## Computed band gap and effective hole mass for crystals that contain selenium

For 10 crystals that contain selenium, we calculated the band gap and effective hole mass with TPSS, using VASP, and the results are collected in the table below. The crystal structures used here had been relaxed beforehand with a different method, PBE+D3(BJ). The mean atomic mass in the table is not a calculated result, but follows directly from the chemical formula.

\begin{tabular}{lrrrr}
\hline
crystal & structure & band gap (eV) & hole mass (mₑ) & mean atomic mass (u) \\
\hline
W3MoSe8 & Imm2 & 0.8 & 0.853 & 107 \\
MoSeS & P6\_3mc & 0.7 & 0.770 & 69 \\
MoTeSe & P-6m2 & 0.6 & 0.738 & 101 \\
WSeS & P6\_3mc & 0.8 & 0.705 & 98 \\
Al4Se3S & P3m1 & 1.3 & 0.489 & 47 \\
Al2TeSe & R3m & 1.0 & 0.361 & 65 \\
Ga3InSe2S2 & P3m1 & 1.1 & 0.303 & 68 \\
In4Se3S & P3m1 & 0.5 & 0.174 & 91 \\
GaInSe2 & R3m & 0.5 & 0.157 & 86 \\
BiSb3Te2Se4 & Pm & 0.3 & 0.123 & 115 \\
\hline
\end{tabular}

The values of the band gap span from 0.3 eV, found for BiSb3Te2Se4, to 1.3 eV, found for Al4Se3S. Crystals with a larger band gap tend to have a lower mean atomic mass. An exception is W3MoSe8: its band gap is larger than that of GaInSe2 (0.8 eV against 0.5 eV), yet its mean atomic mass is higher (107 u against 86 u).